### Calculated values of maximum atomic spin moment and gap between filled and empty levels for point defects in crystals that contain silicon

Using Quantum ESPRESSO, we computed the maximum atomic spin moment and gap between filled and empty levels of 6 point defects in crystals that contain silicon at the WC level. The results are listed in the table. All calculations were performed on structures that had previously been relaxed with PBEsol.

```
crystal     crystal structure                                                                                defect  max. spin moment of an atom (μB)  gap between filled and empty levels (eV)
La2Si3N4O3            P-42_1m                                                                               8.33% B                              0.12                                     0.197
SiO2                       C2                                                                                25% Sb                              0.21                                     0.431
Si2N2O                 Cmc2_1                                                                               16.7% P                              0.32                                     0.821
SiC3                      R3m  C vacancy (next to 4 C), −0.75% biaxial strain in the (0001) plane, cell of 27 atoms                              0.24                                     0.000
SiGe5N8                   I-4                                            Ge vacancy (site 1 of 2), cell of 27 atoms                              0.47                                     0.000
SiCO4                    P2_1                                                            Ga-doped, cell of 24 atoms                              0.17                                     0.000
```

The maximum atomic spin moment ranges from 0.12 μB for La2Si3N4O3 with 8.33% B to 0.47 μB for the Ge vacancy in SiGe5N8. The gap between filled and empty levels does not follow the maximum atomic spin moment in any clear way across the table.